# Degree of spin polarisation near the Fermi level and density of states near the Fermi level of crystals of two elements: calculated values

The degree of spin polarisation near the Fermi level and density of states near the Fermi level of 10 crystals of two elements are given below. These values come from calculations with r2SCAN in VASP 6.6.1. The mean atomic masses require no calculation. They are taken from the formulas.

| crystal | mean atomic mass (u) | degree of spin polarisation (%) | DOS within 0.2 eV of the Fermi level (states/eV per atom) |
|---|---|---|---|
| Ru3Si (Fm-3m) | 82.8 | 28.62 | 0.9 |
| TiIn (CsCl type) | 81.3 | 43.39 | 0.9 |
| Co3Ni (Cu3Au type) | 58.9 | 67.22 | 0.8 |
| CoC (Pnma) | 35.5 | 38.85 | 0.7 |
| NbFe3 (Fm-3m) | 65.1 | 20.47 | 0.7 |
| FeNi3 (I4/mmm) | 58.0 | 55.43 | 0.6 |
| FeCu3 (Fm-3m) | 61.6 | 45.71 | 0.5 |
| V2O3 (R-3c) | 30.0 | 100.00 | 0.5 |
| VO2 (I4_1/amd) | 27.6 | 100.00 | 0.4 |
| CrTe (rock salt) | 89.8 | 100.00 | 0.4 |

There is a general trend between the density of states near the Fermi level and the degree of spin polarisation near the Fermi level. It is not strict, but a higher density of states near the Fermi level mostly means a lower degree of spin polarisation near the Fermi level. TiIn and NbFe3 run against this tendency. Although TiIn has the higher density of states near the Fermi level (0.9 states/eV per atom, compared with 0.7 states/eV per atom for NbFe3), its degree of spin polarisation near the Fermi level of 43.39 % is higher than the 20.47 % of NbFe3. Of the crystals in the table, 3 contain iron. Their average degree of spin polarisation near the Fermi level is 40.54 %. For the remaining crystals the average is 68.30 %.